The formation energies of 9 crystals of space group Pmmm that contain iridium were calculated with PBE by means of VASP. The values are reported in the table below. No calculation enters the mean atomic mass, which is fixed by the formula of each crystal.

| crystal | mean atomic mass (u) | formation energy (eV/atom) |
|---|---|---|
| TiIrRu2O8 | 47.52 | -1.45 |
| Ir2WMoO8 | 66.02 | -1.35 |
| Pt2RhIrO8 | 67.77 | -0.64 |
| Al4NiCu2Ir | 60.74 | -0.50 |
| Al7Co4Ir | 51.40 | -0.34 |
| Al7Cu4Ir | 52.94 | -0.19 |
| Mn2CuIr | 91.41 | -0.12 |
| NiIrW2 | 154.65 | -0.11 |
| FeNiPdIr | 103.29 | 0.01 |

The mean atomic mass tends to be higher where the formation energy is higher. Comparison of Al7Co4Ir with Ir2WMoO8 shows a departure from this pattern. The formation energy of Al7Co4Ir is higher (-0.34 eV/atom compared with -1.35 eV/atom), whereas its mean atomic mass is lower (51.40 u compared with 66.02 u). Another deviation is observed for Al7Cu4Ir and Pt2RhIrO8. Of the two, the higher formation energy belongs to Al7Cu4Ir, at -0.19 eV/atom against -0.64 eV/atom, whereas the mean atomic mass of Al7Cu4Ir is lower, at 52.94 u against 67.77 u. The 3 crystals that contain oxygen have a mean formation energy of -1.15 eV/atom, while the mean for the remaining crystals is -0.21 eV/atom.